**Crystals that contain oxygen, calculated density and mean nearest-neighbour distance**

Calculated values (MACE-MPA-0+D3(BJ), MACE 0.3.16) of the density and mean nearest-neighbour distance are tabulated for 10 crystals that contain oxygen. Mean atomic masses are taken from the formulas, not from the calculations.

```json
[
  {"crystal": "GeC2O6", "structure": "C2", "density (g/cm³)": 3.8, "mean atomic mass (u)": 21, "mean nearest-neighbour distance (Å)": 1.4271},
  {"crystal": "TeSe3O12", "structure": "P-1", "density (g/cm³)": 5.3, "mean atomic mass (u)": 35, "mean nearest-neighbour distance (Å)": 1.8501},
  {"crystal": "ZnHgO2", "structure": "P-4m2", "density (g/cm³)": 8.3, "mean atomic mass (u)": 74, "mean nearest-neighbour distance (Å)": 2.0659},
  {"crystal": "Mg2SiGeO6", "structure": "C2/m", "density (g/cm³)": 4.7, "mean atomic mass (u)": 25, "mean nearest-neighbour distance (Å)": 1.8815},
  {"crystal": "TiSiO4", "structure": "P6_3mc", "density (g/cm³)": 1.9, "mean atomic mass (u)": 23, "mean nearest-neighbour distance (Å)": 1.6537},
  {"crystal": "Sc2O3", "structure": "C2/m", "density (g/cm³)": 3.8, "mean atomic mass (u)": 28, "mean nearest-neighbour distance (Å)": 2.0376},
  {"crystal": "Ba3Hf2SnO9", "structure": "P4/mmm", "density (g/cm³)": 7.9, "mean atomic mass (u)": 69, "mean nearest-neighbour distance (Å)": 2.2555},
  {"crystal": "SrCaTi2O6", "structure": "P4mm", "density (g/cm³)": 4.5, "mean atomic mass (u)": 32, "mean nearest-neighbour distance (Å)": 2.0484},
  {"crystal": "BaCaTi2O6", "structure": "P4/mmm", "density (g/cm³)": 5.0, "mean atomic mass (u)": 37, "mean nearest-neighbour distance (Å)": 2.1272},
  {"crystal": "ZrCdO3", "structure": "R3c", "density (g/cm³)": 6.3, "mean atomic mass (u)": 50, "mean nearest-neighbour distance (Å)": 2.1073}
]
```

- The largest mean nearest-neighbour distance in the table is found for Ba3Hf2SnO9 (2.2555 Å), the smallest for GeC2O6 (1.4271 Å).
- The mean atomic mass and the mean nearest-neighbour distance tend to increase together.
- An exception is TeSe3O12: its mean atomic mass is higher than that of Sc2O3 (35 u against 28 u), yet its mean nearest-neighbour distance is smaller (1.8501 Å against 2.0376 Å).
- A further exception is found for ZnHgO2 and BaCaTi2O6: ZnHgO2 has the higher mean atomic mass (74 u against 37 u), yet its mean nearest-neighbour distance is smaller than that of BaCaTi2O6 (2.0659 Å against 2.1272 Å).

Calculations like these leave open whether all of the crystals can be made, and some of them exist only on paper.